# Films with (001) faces that contain platinum, calculated density of states near the Fermi level and work function

Entries: 7 films with (001) faces that contain platinum. For each, density of states near the Fermi level and work function as calculated with PBEsol (CP2K).

| crystal | crystal structure | film | DOS within 0.2 eV of the Fermi level (states/eV per atom) | work function (eV) |
|---|---|---|---|---|
| Hf2PtSi3(001) | – | 8 Å, Pt at the surface | 0.67 | 5.00 |
| Cu2Pt(001) | I4/mmm | 9.8 Å | 0.45 | 4.62 |
| Pt2SiGe(001) | P2_1/c | 7.3 Å | 0.36 | 4.85 |
| Ni2PtSi3(001) | – | 8 Å, Pt at the surface | 0.37 | 4.77 |
| Co2PtRuSi4(001) | – | 9 Å, Pt at the surface | 0.67 | 5.00 |
| PtSi(001) | Pnma | 11.8 Å | 0.28 | 4.79 |
| Pt(001) | fcc | 15.7 Å | 1.81 | 5.92 |

Crystals with a higher density of states near the Fermi level mostly have a larger work function as well. Cu2Pt(001) and Pt2SiGe(001) go against the trend. Density of states near the Fermi level: 0.45 states/eV per atom and 0.36 states/eV per atom. Work function: 4.62 eV and 4.85 eV, so the work function of Cu2Pt(001) is smaller. Of all entries, Pt(001) has the largest work function and Cu2Pt(001) the smallest (5.92 eV and 4.62 eV).